**Films that contain oxygen: electron affinity and minimum direct gap**

The table lists electron affinity and minimum direct gap for 10 films that contain oxygen, calculated with HSE06@PBE in GPAW. The structures used here are r2SCAN relaxations.

| crystal | crystal structure | film | electron affinity (eV) | minimum direct gap (eV) |
|---|---|---|---|---|
| Bi2SeO2(101) | I4/mmm | 11.1 Å | 3.0 | 2.25 |
| In2O3(0001) | R-3c | 9.7 Å | 4.7 | 2.80 |
| Ge2SnO6(001) | C2/c | 10.6 Å | 5.7 | 2.99 |
| GeSnO4(100) | P-42_1m | 9.2 Å | 6.0 | 3.34 |
| PbSO3(010) | P2_1/m | 8.0 Å | 3.1 | 3.70 |
| GeO2(100) | Pbcn | 4.3 Å | 5.5 | 3.96 |
| MgO(10-10) | wurtzite | 11.4 Å | 2.2 | 4.64 |
| Ta2O5(010) | Cmmm | 6.6 Å | 3.0 | 4.81 |
| BSbO4(100) | I-4 | 7.2 Å | 3.2 | 4.91 |
| CaMoO4(001) | I4_1/a | 11.3 Å | 3.4 | 5.19 |

Minimum direct gap ranges from 2.25 eV for Bi2SeO2(101) to 5.19 eV for CaMoO4(001). No clear trend links the electron affinity to the minimum direct gap in these crystals.